# Calculated change in volume per atom and distance to the site's neighbours for point defects in crystals that contain selenium

The table lists 12 point defects in crystals that contain selenium. For each, it gives the change in volume per atom and distance to the site's neighbours. All values were calculated with rev-vdW-DF2 in Quantum ESPRESSO 7.5.

```
crystal       crystal structure                                                                defect  change in volume (%)  mean distance to neighbours (Å)
InGe2BiSe5                 P3m1                                                              12.5% Sb                  0.78                             2.73
TaMoSeS3                   P3m1                                                              16.7% As                  0.48                             2.80
Hf2PtSn2Se10               P3m1                                                                10% Cl                  0.29                             2.85
BiSe                      P-3m1                                            Sb-doped, cell of 36 atoms                 −0.33                             2.96
ZrHfSe4                   P-3m1  Mo-doped, +1.5% biaxial strain in the (0001) plane, cell of 24 atoms                 −0.77                             2.62
Ga2TeSe                  P6_3mc  Sb-doped, +0.8% biaxial strain in the (0001) plane, cell of 32 atoms                 −0.85                             2.63
Mo2Te3Se                   P3m1                                            As-doped, cell of 24 atoms                 −0.89                             2.55
Ta3MoSe8                     Cm                                                               12.5% P                 −1.02                             2.45
TaMo3Se4S4                 P3m1                                                                25% As                 −1.27                             2.61
NbMoSe4                   P-6m2                                                                25% Cl                 −2.46                             2.53
TiSn2Se6                  P-3m1                                                               16.7% P                 −4.70                             2.52
Ge2SeS                   Pmn2_1                                                                25% Li                 −8.71                             2.66
```

The distance to the site's neighbours tends to follow the change in volume per atom. Crystals whose change in volume per atom is larger mostly have a distance to the site's neighbours that is larger. An exception is As-doped Mo2Te3Se compared with Ge2SeS with 25% Li. Its change in volume per atom is larger: −0.89 % versus −8.71 %. Its distance to the site's neighbours is smaller: 2.55 Å versus 2.66 Å. The top value of the distance to the site's neighbours belongs to Sb-doped BiSe: 2.96 Å. The bottom value belongs to Ta3MoSe8 with 12.5% P: 2.45 Å.